For this exercise, the change in volume per atom, density of states near the Fermi level and distance to the site's neighbours of 7 point defects in crystals that contain hafnium were calculated with PBEsol, using Quantum ESPRESSO 7.5, and collected in the table below.

| crystal | crystal structure | defect | change in volume (%) | DOS within 0.4 eV of the Fermi level (states/eV per atom) | mean distance to neighbours (Å) |
|---|---|---|---|---|---|
| Hf5Al2C3 | R-3m | 20% Nb | -2.705 | 0.308 | 2.2112 |
| Zr3Hf5N8 | P2/m | 12.5% C | 1.030 | 0.272 | 2.2582 |
| HfTaC2 | R-3m | 14.3% Sc | 0.613 | 0.235 | 2.2767 |
| ZrHfN2 | P4/mmm | B-doped, cell of 32 atoms | 1.192 | 0.302 | 2.2779 |
| ZrHfTiN3 | P3m1 | 8.33% S | 4.018 | 0.365 | 2.4264 |
| ZrHf3Al2N2 | P3m1 | 25% Ga | -0.432 | 0.338 | 3.0258 |
| Hf | Cmcm | 12.5% Zr, +0.75% biaxial strain in the (10-10) plane | 0.171 | 0.915 | 3.1395 |

When the crystals were compared by density of states near the Fermi level and by distance to the site's neighbours, a higher density of states near the Fermi level was mostly matched by a larger distance to the site's neighbours. This did not hold for Hf5Al2C3 with 20% Nb and HfTaC2 with 14.3% Sc. Although the density of states near the Fermi level was higher for Hf5Al2C3 with 20% Nb (0.308 states/eV per atom) than for HfTaC2 with 14.3% Sc (0.235 states/eV per atom), the distance to the site's neighbours of Hf5Al2C3 with 20% Nb (2.2112 Å) was smaller than that of HfTaC2 with 14.3% Sc (2.2767 Å). The largest distance to the site's neighbours in the table belonged to Hf with 12.5% Zr, at 3.1395 Å, while Hf5Al2C3 with 20% Nb had the smallest distance to the site's neighbours, at 2.2112 Å.